### Calculated effective electron mass and band gap for crystals that contain titanium

Here we look at 14 crystals that contain titanium. Their effective electron mass and band gap were calculated with PBEsol+U, using SIESTA, and are given in the table. We did not relax the structures in this step. They had already been relaxed with r2SCAN. These results do not tell us if all the crystals can be made in practice. Some of them have only been described on paper.

<table>
<tr><th>crystal</th><th>structure</th><th>electron mass (mₑ)</th><th>band gap (eV)</th></tr>
<tr><td>TiSi2Ge4SnO16</td><td>Pmm2</td><td>0.454</td><td>1.98</td></tr>
<tr><td>TiO2</td><td>P3_221</td><td>1.408</td><td>3.84</td></tr>
<tr><td>Ca3HfTiO7</td><td>I4mm</td><td>0.736</td><td>2.21</td></tr>
<tr><td>Mg4HfTiSe8</td><td>P222_1</td><td>0.857</td><td>0.89</td></tr>
<tr><td>Ba3Ti2SnO9</td><td>P4/mmm</td><td>0.495</td><td>2.13</td></tr>
<tr><td>MgTiO3</td><td>R3c</td><td>1.868</td><td>3.84</td></tr>
<tr><td>Ba3HfTi2O9</td><td>P4/mmm</td><td>0.693</td><td>2.10</td></tr>
<tr><td>HfTiS4</td><td>P2_1/m</td><td>0.427</td><td>0.81</td></tr>
<tr><td>SrTi3Pb2O9</td><td>Amm2</td><td>0.813</td><td>2.38</td></tr>
<tr><td>Mg4HfTiS8</td><td>P222_1</td><td>0.919</td><td>1.23</td></tr>
<tr><td>Ti2SnPb3O9</td><td>P4/mmm</td><td>0.767</td><td>2.07</td></tr>
<tr><td>Mg2ZrTiO6</td><td>P4/mmm</td><td>0.272</td><td>0.52</td></tr>
<tr><td>BaSr2Ti3O9</td><td>P-3m1</td><td>0.613</td><td>2.12</td></tr>
<tr><td>TiSiO4</td><td>P2</td><td>1.797</td><td>3.84</td></tr>
</table>

The largest effective electron mass we found belongs to MgTiO3, at 1.868 mₑ. The smallest belongs to Mg2ZrTiO6, at 0.272 mₑ. In general, the band gap and the effective electron mass go up together, although not in every case.

Ba3Ti2SnO9 and Mg4HfTiSe8 depart from this pattern. The band gap is larger for Ba3Ti2SnO9 (2.13 eV) than for Mg4HfTiSe8 (0.89 eV), yet the effective electron mass of Ba3Ti2SnO9, at 0.495 mₑ, is smaller than the 0.857 mₑ found for Mg4HfTiSe8. The same thing happens with Ca3HfTiO7 and Mg4HfTiS8. Even though Ca3HfTiO7 has the larger band gap, at 2.21 eV versus 1.23 eV, its effective electron mass is smaller: 0.736 mₑ for Ca3HfTiO7 and 0.919 mₑ for Mg4HfTiS8.